The following table gives the outward shift of the neighbours and maximum shift of a host atom of 10 cobalt vacancies in crystals that contain oxygen, as calculated with PBE in VASP.

| crystal | crystal structure | defect | mean outward shift of neighbours (Å) | max. shift of a host atom (Å) |
|---|---|---|---|---|
| KCoO2 | I-42d | Co vacancy, cell of 31 atoms | 0.33 | 0.43 |
| ZnCoO3 | R-3 | Co vacancy, cell of 39 atoms | 0.21 | 0.35 |
| NaCoO2 | R-3m | Co vacancy, cell of 27 atoms | 0.22 | 0.23 |
| CoCO3 | R-3c | Co vacancy, cell of 39 atoms | 0.19 | 0.23 |
| Co3O4 | Fd-3m | Co vacancy (6-fold site), cell of 27 atoms | 0.17 | 0.22 |
| LiCoO2 | R-3m | Co vacancy, cell of 27 atoms | 0.18 | 0.19 |
| CoO | R-3m | Co vacancy, cell of 27 atoms | 0.15 | 0.19 |
| BeCo2O3 | Imm2 | Co vacancy, cell of 29 atoms | 0.11 | 0.17 |
| Co2SiO4 | spinel | Co vacancy, cell of 27 atoms | 0.07 | 0.12 |
| CoPdO2 | R-3m | Co vacancy, cell of 27 atoms | 0.11 | 0.11 |

The maximum shift of a host atom and the outward shift of the neighbours tended to rise together: where the maximum shift of a host atom was larger, the outward shift of the neighbours was usually larger as well. An exception to this tendency was the Co vacancy in ZnCoO3: its maximum shift of a host atom was larger than that of the Co vacancy in NaCoO2 (0.35 Å against 0.23 Å), yet its outward shift of the neighbours was smaller (0.21 Å against 0.22 Å). The maximum shift of a host atom ranged from 0.11 Å for the Co vacancy in CoPdO2 to 0.43 Å for the Co vacancy in KCoO2.